Results for films that contain hydrogen: electron affinity and ionisation energy

The following 7 films that contain hydrogen were calculated with SCAN. The program was VASP. The table shows their electron affinity and ionisation energy. The crystal structures had been relaxed beforehand with PBEsol.

| crystal | crystal structure | film | electron affinity (eV) | ionisation energy (eV) |
|---|---|---|---|---|
| Mg3H2I2Cl2(100) | – | 7 Å, I at the surface | 3.0 | 5.900 |
| Mg3H2Cl4(100) | – | 7 Å, Cl at the surface | 2.7 | 7.784 |
| Na4H2ICl(11-20) | – | 7 Å, I at the surface | 1.7 | 5.546 |
| Mg2OsH6(111) | Fm-3m | 15.3 Å | 1.6 | 5.328 |
| Na2HCl(11-20) | – | 7 Å, Cl at the surface | 1.1 | 5.044 |
| CaH2(010) | Pnma | 7.1 Å | 1.0 | 4.597 |
| SrCaH4(010) | Pmc2_1 | 20.8 Å | 0.8 | 4.079 |

A trend is visible. Crystals with a higher ionisation energy mostly show a larger electron affinity. Not every pair follows this. Mg3H2Cl4(100) has an ionisation energy of 7.784 eV, and Mg3H2I2Cl2(100) one of 5.900 eV. The electron affinity of Mg3H2Cl4(100) is smaller, however, at 2.7 eV compared with 3.0 eV.

The electron affinity reaches its maximum for Mg3H2I2Cl2(100) and its minimum for SrCaH4(010). The two values are 3.0 eV and 0.8 eV. The 3 crystals that contain magnesium have a mean electron affinity of 2.4 eV. For the others, the mean is 1.1 eV.